This entry holds the Fermi velocity and density of states near the Fermi level of 13 crystals that contain aluminium, as calculated with rSCAN in GPAW. Before these calculations, all structures were relaxed with r2SCAN. Unlike the other columns, the mean atomic mass is taken from the formula rather than calculated.

```json
[
  {"crystal": "Al2In", "structure": "CdI2 type", "mean Fermi velocity (×10⁵ m/s)": 13.55, "DOS within 0.2 eV of the Fermi level (states/eV per atom)": 0.4, "mean atomic mass (u)": 56.3},
  {"crystal": "AlCu", "structure": "CsCl type", "mean Fermi velocity (×10⁵ m/s)": 9.09, "DOS within 0.2 eV of the Fermi level (states/eV per atom)": 0.3, "mean atomic mass (u)": 45.3},
  {"crystal": "YAl3", "structure": "Cu3Au type", "mean Fermi velocity (×10⁵ m/s)": 8.68, "DOS within 0.2 eV of the Fermi level (states/eV per atom)": 0.3, "mean atomic mass (u)": 42.5},
  {"crystal": "AlSb", "structure": "NiAs type", "mean Fermi velocity (×10⁵ m/s)": 8.49, "DOS within 0.2 eV of the Fermi level (states/eV per atom)": 0.3, "mean atomic mass (u)": 74.4},
  {"crystal": "AlNi", "structure": "CsCl type", "mean Fermi velocity (×10⁵ m/s)": 7.65, "DOS within 0.2 eV of the Fermi level (states/eV per atom)": 0.4, "mean atomic mass (u)": 42.8},
  {"crystal": "AlMo", "structure": "Cmmm", "mean Fermi velocity (×10⁵ m/s)": 6.91, "DOS within 0.2 eV of the Fermi level (states/eV per atom)": 0.5, "mean atomic mass (u)": 61.5},
  {"crystal": "BaAlPb", "structure": "P-6m2", "mean Fermi velocity (×10⁵ m/s)": 5.83, "DOS within 0.2 eV of the Fermi level (states/eV per atom)": 0.5, "mean atomic mass (u)": 123.8},
  {"crystal": "MnAl", "structure": "CsCl type", "mean Fermi velocity (×10⁵ m/s)": 5.55, "DOS within 0.2 eV of the Fermi level (states/eV per atom)": 0.5, "mean atomic mass (u)": 41.0},
  {"crystal": "BaAlGe", "structure": "P-6m2", "mean Fermi velocity (×10⁵ m/s)": 5.08, "DOS within 0.2 eV of the Fermi level (states/eV per atom)": 0.5, "mean atomic mass (u)": 79.0},
  {"crystal": "BaAlSi", "structure": "P-6m2", "mean Fermi velocity (×10⁵ m/s)": 4.95, "DOS within 0.2 eV of the Fermi level (states/eV per atom)": 0.5, "mean atomic mass (u)": 64.1},
  {"crystal": "NbAlRhRu", "structure": "P4mm", "mean Fermi velocity (×10⁵ m/s)": 4.26, "DOS within 0.2 eV of the Fermi level (states/eV per atom)": 0.6, "mean atomic mass (u)": 81.0},
  {"crystal": "BaAlGa", "structure": "P-6m2", "mean Fermi velocity (×10⁵ m/s)": 3.40, "DOS within 0.2 eV of the Fermi level (states/eV per atom)": 0.6, "mean atomic mass (u)": 78.0},
  {"crystal": "TiAlFe2", "structure": "Heusler", "mean Fermi velocity (×10⁵ m/s)": 2.14, "DOS within 0.2 eV of the Fermi level (states/eV per atom)": 0.8, "mean atomic mass (u)": 46.6}
]
```

- Of all entries, Al2In shows the highest Fermi velocity (13.55 ×10⁵ m/s) and TiAlFe2 the lowest (2.14 ×10⁵ m/s).
- On the whole, the Fermi velocity falls as the density of states near the Fermi level rises: where the density of states near the Fermi level is higher, the Fermi velocity is mostly lower.
- For Al2In and AlSb the order is different: Al2In has the higher density of states near the Fermi level (0.4 states/eV per atom versus 0.3 states/eV per atom), while its Fermi velocity (13.55 ×10⁵ m/s) is higher than that of AlSb (8.49 ×10⁵ m/s).